Calculations with LDA in CP2K 2026.2 were made for 16 point defects in crystals that contain sulfur, and the distance to the site's neighbours and change in volume per atom obtained from them are listed below.

| crystal | crystal structure | defect | mean distance to neighbours (Å) | change in volume (%) |
|---|---|---|---|---|
| Mo4Te7S | P3m1 | 4.76% Cl | 2.442 | -1.1 |
| Sn2TeS | R-3m | Cu-doped, cell of 28 atoms | 2.741 | -1.8 |
| Mo2TeSe2S | P3m1 | Sb-doped, +1.5% biaxial strain in the (0001) plane, cell of 24 atoms | 2.758 | -0.8 |
| Te4S5 | P1 | 25% Sb | 2.517 | -3.3 |
| MoSeS | R3m | 8.33% Cl | 2.460 | -0.7 |
| Zn8Se3S5 | P3m1 | 12.5% Cu | 2.318 | -1.5 |
| In2SeS | R3m | As-doped, cell of 32 atoms | 2.569 | 0.3 |
| SnPb3S4 | Cmmm | Al-doped, cell of 32 atoms | 2.566 | -0.5 |
| Cd2HgS3 | Imm2 | In-doped, −0.75% biaxial strain in the (001) plane, cell of 30 atoms | 2.490 | 0.9 |
| CdHgTeS | R3m | I-doped, cell of 28 atoms | 3.088 | 3.7 |
| Zr2SeS3 | P3m1 | 16.7% As | 2.717 | -0.3 |
| ZrTiS4 | P-3m1 | Ga-doped, cell of 24 atoms | 2.445 | 0.9 |
| ZnPbS2 | R-3m | In-doped, −4.5% biaxial strain in the (0001) plane, cell of 32 atoms | 2.428 | 0.6 |
| Ge4SnTe4S | R3m | Se-doped, cell of 30 atoms | 2.871 | -1.0 |
| MgCdS2 | R-3m | Al-doped, cell of 28 atoms | 2.488 | -1.1 |
| Ge2TeS | Pm | 25% P | 2.440 | -1.5 |

Across these crystals, the change in volume per atom did not follow the distance to the site's neighbours in any recognisable way. The values of the change in volume per atom spanned the range between Te4S5 with 25% Sb, with -3.3 %, and I-doped CdHgTeS, with 3.7 %.